### A table of volumes per atom for crystals of three elements

For this exercise we took 10 crystals of three elements and calculated their volumes per atom with TM, using VASP 6.6.1. The results are in the table. Unlike the other columns, the mean atomic mass needed no calculation. We worked it out from the formula.

```json
[
  {"crystal": "NbAgN2", "structure": "R-3m", "volume per atom (Å³)": 13.3, "mean atomic mass (u)": 57.2},
  {"crystal": "Hf3GeO8", "structure": "Immm", "volume per atom (Å³)": 11.7, "mean atomic mass (u)": 61.3},
  {"crystal": "Cr3W2N5", "structure": "P-6m2", "volume per atom (Å³)": 9.0, "mean atomic mass (u)": 59.4},
  {"crystal": "SrTiO3", "structure": "cubic perovskite", "volume per atom (Å³)": 12.1, "mean atomic mass (u)": 36.7},
  {"crystal": "Rb2SnCl6", "structure": "Fm-3m", "volume per atom (Å³)": 27.5, "mean atomic mass (u)": 55.8},
  {"crystal": "Y3CuN", "structure": "Pm-3m", "volume per atom (Å³)": 21.0, "mean atomic mass (u)": 68.9},
  {"crystal": "LiNbO3", "structure": "R3c", "volume per atom (Å³)": 10.5, "mean atomic mass (u)": 29.6},
  {"crystal": "BaReF6", "structure": "R-3m", "volume per atom (Å³)": 14.6, "mean atomic mass (u)": 54.7},
  {"crystal": "MgSiAs2", "structure": "I-42d", "volume per atom (Å³)": 23.1, "mean atomic mass (u)": 50.6},
  {"crystal": "W2Mo3N5", "structure": "P-6m2", "volume per atom (Å³)": 10.2, "mean atomic mass (u)": 72.6}
]
```

Sorting the crystals by volume per atom did not put the mean atomic mass in any clear order. Among the crystals, 3 contain oxygen. Their mean volume per atom was 11.4 Å³, while the others had a mean volume per atom of 17.0 Å³.